The table lists the mean nearest-neighbour distance and density of states near the Fermi level of 8 films that contain copper, calculated with r2SCAN in VASP.

```json
[
  {"crystal": "Cu5Pt(001)", "crystal structure": "P2/m", "film": "12.5 Å", "mean nearest-neighbour distance (Å)": 2.53, "DOS within 0.2 eV of the Fermi level (states/eV per atom)": 0.36},
  {"crystal": "Ti2Cu(100)", "crystal structure": "I4/mmm", "film": "4.3 Å", "mean nearest-neighbour distance (Å)": 2.60, "DOS within 0.2 eV of the Fermi level (states/eV per atom)": 1.31},
  {"crystal": "TiNbCu2(110)", "crystal structure": "P4mm", "film": "8.8 Å", "mean nearest-neighbour distance (Å)": 2.56, "DOS within 0.2 eV of the Fermi level (states/eV per atom)": 0.83},
  {"crystal": "NiCu5(100)", "crystal structure": "C2/m", "film": "7.5 Å", "mean nearest-neighbour distance (Å)": 2.44, "DOS within 0.2 eV of the Fermi level (states/eV per atom)": 0.46},
  {"crystal": "HfCu2P2(0001)", "crystal structure": "P-3m1", "film": "18.2 Å", "mean nearest-neighbour distance (Å)": 2.34, "DOS within 0.2 eV of the Fermi level (states/eV per atom)": 0.12},
  {"crystal": "CuAgSn(001)", "crystal structure": "I4/mmm", "film": "6.3 Å", "mean nearest-neighbour distance (Å)": 2.69, "DOS within 0.2 eV of the Fermi level (states/eV per atom)": 0.22},
  {"crystal": "CuS2(001)", "crystal structure": "Pa-3", "film": "5.7 Å", "mean nearest-neighbour distance (Å)": 2.15, "DOS within 0.2 eV of the Fermi level (states/eV per atom)": 0.83},
  {"crystal": "MgCuSb(110)", "crystal structure": "half-Heusler", "film": "8.7 Å", "mean nearest-neighbour distance (Å)": 2.60, "DOS within 0.2 eV of the Fermi level (states/eV per atom)": 0.10}
]
```

Knowing the density of states near the Fermi level of a crystal in this table says little about its mean nearest-neighbour distance. The density of states near the Fermi level ranges from 0.10 states/eV per atom for MgCuSb(110) to 1.31 states/eV per atom for Ti2Cu(100).